This table contains calculated formation energy and mean nearest-neighbour distance for 14 crystals of space group I4/mmm that contain tin. Method: r2SCAN. Program: VASP.

```
crystal        formation energy (eV/atom)  mean nearest-neighbour distance (Å)
Sn4PbS5                           -0.4498                                 2.80
CuAuSn                            -0.0701                                 2.69
Ni3Sn                             -0.1129                                 2.59
V2Sn                              -0.0879                                 2.64
Sn5Te4Se                          -0.2782                                 3.11
Cs2Sn2BrCl5                       -1.5942                                 3.02
Na2SnBi5                          -0.0947                                 3.44
SnO2                              -1.3584                                 1.92
LaNi2Sn2                          -0.5496                                 2.69
SnPb2S3                           -0.5782                                 2.92
Cd3SnTe4                          -0.3728                                 3.05
Cs2CdSnBr2Cl4                     -1.6376                                 2.92
ZnSn4S5                           -0.4577                                 2.49
CuAgSn                             0.0856                                 2.71
```

Of all entries, CuAgSn has the highest formation energy, 0.0856 eV/atom, and Cs2CdSnBr2Cl4 the lowest formation energy, -1.6376 eV/atom. In this set, the formation energy shows no clear dependence on the mean nearest-neighbour distance.